Computed band gap and volume per atom of crystals that contain sulfur

Calculations with AM05 in Quantum ESPRESSO supply the band gap and volume per atom of 10 crystals that contain sulfur, and the table collects the results. The mean atomic mass requires no calculation of the crystal at all, since it follows from the formula.

| crystal | structure | band gap (eV) | mean atomic mass (u) | volume per atom (Å³) |
|---|---|---|---|---|
| Sr2VReS6 | Fm-3m | 0.00 | 60 | 20.102 |
| MgZnS2 | P3m1 | 2.42 | 38 | 20.974 |
| Li4SO | P4/mmm | 2.70 | 13 | 11.601 |
| MgHgS2 | P3m1 | 0.73 | 72 | 24.226 |
| TaMoCS | P3m1 | 0.00 | 80 | 12.505 |
| Mg3HgSeS3 | P3m1 | 1.19 | 56 | 24.382 |
| MgZn3S4 | P3m1 | 2.28 | 44 | 20.055 |
| Be2Hg2SeS3 | P3m1 | 0.46 | 74 | 20.326 |
| MgCdS2 | P3m1 | 1.93 | 50 | 23.920 |
| Hg2SeS | P-4m2 | 0.00 | 128 | 27.469 |

A clear group trend appears in MgZnS2 2.42 eV, MgCdS2 1.93 eV, MgHgS2 0.73 eV: as one element is exchanged for its heavier neighbour in the same group, the band gap drops at every step. The table suggests that the band gap runs against the mean atomic mass, so that a higher mean atomic mass generally goes along with a smaller band gap.

Be2Hg2SeS3 and Sr2VReS6 run against this tendency. Be2Hg2SeS3 has the higher mean atomic mass (74 u against 60 u), while its band gap of 0.46 eV is larger than the 0.00 eV of Sr2VReS6. Among the crystals in the table, 5 contain magnesium. Their mean band gap is 1.71 eV, whereas the mean for the others is 0.63 eV.